### Calculated band gaps, crystals that contain selenium

Calculations with GLLB-SC in GPAW 26.7.0 gave the band gaps of 18 crystals that contain selenium, which are listed in the table. The crystal structures had been relaxed with r2SCAN before these calculations. Mean atomic masses were taken from the formulas, not from the calculations.

```
crystal             band gap (eV)  mean atomic mass (u)
Cd3Te2Se (P3m1)             0.832                   112
Zn3Cd3Te4SeS (P1)           0.867                    96
SnPb2Te2Se (Cm)             0.910                   145
BePb2SeS2 (P3m1)            1.615                    94
MgCdSe2 (R-3m)              1.658                    74
InTlSe2 (I4/mcm)            1.678                   119
Zn2TeSe (P-4m2)             1.715                    84
Zn4TeSeS2 (Pm)              1.804                    67
Cd2PbTe2Se (Imm2)           1.861                   128
ZrSnSe2S2 (P-4)             2.259                    72
Zn2SeS (P-4m2)              2.818                    60
Bi4Se3SI4 (Pm)              2.857                   134
Mg2TeSe (P3m1)              3.722                    64
Mg2TeSe (P-4m2)             3.961                    64
CsKMgSe2 (P-4m2)            3.998                    71
Mg2SeS (R-3m)               4.203                    40
MgSe (zinc blende)          5.026                    52
Mg2SeS (I-42d)              5.547                    40
```

Of all entries, Mg2SeS (I-42d) had the largest band gap, at 5.547 eV, and Cd3Te2Se the smallest, at 0.832 eV. A higher mean atomic mass tended to go with a smaller band gap in this table. Bi4Se3SI4 and MgCdSe2 did not fit this. The mean atomic mass of Bi4Se3SI4 was higher (134 u against 74 u), but its band gap, 2.857 eV, was larger than the 1.658 eV of MgCdSe2. Cd2PbTe2Se compared with BePb2SeS2 is an exception too. Although the mean atomic mass of Cd2PbTe2Se is higher (128 u against 94 u), its band gap is larger: 1.861 eV against 1.615 eV.

Calculations of this kind do not show whether a crystal can be made, and some of the crystals here exist only on paper.